All entries are calculated values: the mean nearest-neighbour distance, maximum zone-centre phonon frequency without LO shift and minimum optical phonon frequency of 9 crystals that contain hafnium, computed with r2SCAN+D3(BJ)-ATM using the unnamed plane-wave code.

```
crystal            mean nearest-neighbour distance (Å)  max. phonon at Γ, no LO shift (cm⁻¹)  min. optical phonon at Γ (cm⁻¹)
HfS2 (CdI2 type)                                  2.54                                334.14                            157.4
ZrHf2S6 (C2/m)                                    2.54                                338.35                             55.2
HfS2 (P2_1/c)                                     2.53                                408.46                             75.9
HfTiSi2S8 (I-4m2)                                 2.19                                611.41                            -55.1
HfTiN2 (Pmmn)                                     2.17                                687.78                            145.7
HfTiO4 (I-4m2)                                    1.98                                688.41                           -122.2
HfTiO4 (I4_1md)                                   1.97                                818.74                             71.3
Hf3Ge3N8 (Imm2)                                   1.96                                887.05                             83.0
Hf2SiSnO8 (I-4m2)                                 1.83                                958.59                             47.7
```

Maximum zone-centre phonon frequency without LO shift and mean nearest-neighbour distance are negatively correlated in this set: crystals whose maximum zone-centre phonon frequency without LO shift is higher mostly have a smaller mean nearest-neighbour distance.

Where the table gives a negative phonon frequency, the frequency is imaginary. The corresponding structure is therefore not stable in this form.